# Crystals of space group Cm and their band gap, volume per atom and lattice parameter c

The table lists 10 crystals of space group Cm. For each one it gives the band gap, volume per atom and lattice parameter c. All values were calculated with WC in GPAW 26.7.0. Compared with measurements, WC usually gives smaller band gaps.

```
crystal      band gap (eV)  volume per atom (Å³)  c (Å)
KPH2SO3               4.61                14.407  5.974
KPH2SeO3              3.87                14.991  6.112
KPTeH2O3              2.99                16.474  6.460
AlGa3AsP3             1.36                21.139  6.771
Al3As2P               1.30                22.082  6.872
Al3GaAs3P             1.31                22.316  6.894
GeC                   0.00                12.354  6.906
Al3GaTe2S4            1.84                25.002  7.039
AlGa3Te2S4            1.93                25.283  7.058
GaIn3Sb2As2           0.00                29.693  7.595
```

GaIn3Sb2As2 has the largest lattice parameter c in the table, with 7.595 Å. KPH2SO3 has the smallest lattice parameter c, with 5.974 Å. Compare the volume per atom and lattice parameter c columns. Mostly, where the volume per atom is larger, the lattice parameter c is larger too.

Compare KPTeH2O3 (volume per atom 16.474 Å³, lattice parameter c 6.460 Å) with GeC (volume per atom 12.354 Å³, lattice parameter c 6.906 Å). KPTeH2O3 has the larger volume per atom, yet the smaller lattice parameter c. Split the table into two groups. The 3 crystals that contain potassium have a mean lattice parameter c of 6.182 Å. The rest have a mean of 7.019 Å.